Computed mean nearest-neighbour distance and density of crystals that contain sulfur

Gathered in the table are 9 crystals that contain sulfur, together with their mean nearest-neighbour distance and density as calculated with UPET 0.3.1 using PET-OMat-S. Mean atomic masses are included for reference and follow from the formulas rather than from any calculation.

```
crystal      structure  mean atomic mass (u)  mean nearest-neighbour distance (Å)  density (g/cm³)
Pb6Te3SeS2        Pmmm                 147.4                                3.105              7.7
Cu3CS             Amm2                  46.9                                2.069              6.4
LaLuTa2S8           Cm                  77.7                                2.444              5.4
KLuS2             R-3m                  69.5                                2.832              4.6
MgZn2CdSe3S         Cm                  67.1                                2.468              4.4
MgSnSeS           Pmm2                  63.5                                2.669              4.3
Al2HgS4            I-4                  54.7                                2.321              3.9
NiHS2             Cmcm                  31.0                                1.942              3.6
NaCrTeS4          P2/m                  47.3                                2.531              3.3
```

The data suggest that the mean nearest-neighbour distance is generally larger in crystals whose mean atomic mass is higher. One pair that goes against it is LaLuTa2S8 and MgSnSeS. Although LaLuTa2S8 has the higher mean atomic mass, 77.7 u compared with 63.5 u, its mean nearest-neighbour distance of 2.444 Å is smaller than the 2.669 Å of MgSnSeS. NiHS2 has the smallest mean nearest-neighbour distance in the table, 1.942 Å, whereas that of Pb6Te3SeS2, 3.105 Å, is the largest.